**Calculated maximum zone-centre phonon frequency without LO shift and mean nearest-neighbour distance of crystals of space group Immm**

The table below lists the maximum zone-centre phonon frequency without LO shift and mean nearest-neighbour distance of 14 crystals of space group Immm, all calculated with PBE in VASP 6.6.1.

```
crystal	max. phonon at Γ, no LO shift (cm⁻¹)	mean nearest-neighbour distance (Å)
Na3BrCl2	177.18	2.8507
Co2Rh	223.64	2.5518
Na3Ag2F5	325.32	2.3755
Li2PdSe2	410.60	2.5039
Al6Co	415.45	2.6419
Li2PdS2	459.27	2.3809
YIn2N3	497.85	2.3518
Ga2InN3	548.55	2.1395
Mg3Sn2O5	553.60	2.0985
Na2NiO2	572.92	2.0787
Li2PdO2	593.77	1.9707
Y2Sc3N5	611.39	2.3025
NaO	820.02	1.9567
LiC	1881.94	1.7272
```

In this set, no crystal has a maximum zone-centre phonon frequency without LO shift above that of LiC (1881.94 cm⁻¹), and none has one below that of Na3BrCl2 (177.18 cm⁻¹). On the whole, the mean nearest-neighbour distance decreases as the maximum zone-centre phonon frequency without LO shift increases.

Check Al6Co and Na3Ag2F5 for yourself. Al6Co has the higher maximum zone-centre phonon frequency without LO shift (415.45 cm⁻¹, against 325.32 cm⁻¹ for Na3Ag2F5), yet its mean nearest-neighbour distance (2.6419 Å) is larger than that of Na3Ag2F5 (2.3755 Å). In the series Li2PdO2 593.77 cm⁻¹, Li2PdS2 459.27 cm⁻¹, Li2PdSe2 410.60 cm⁻¹, only one element changes, and the maximum zone-centre phonon frequency without LO shift decreases every time it is replaced by the next heavier one. Splitting the table helps: the 4 crystals that contain lithium average 836.39 cm⁻¹ in maximum zone-centre phonon frequency without LO shift, while the others average 474.59 cm⁻¹.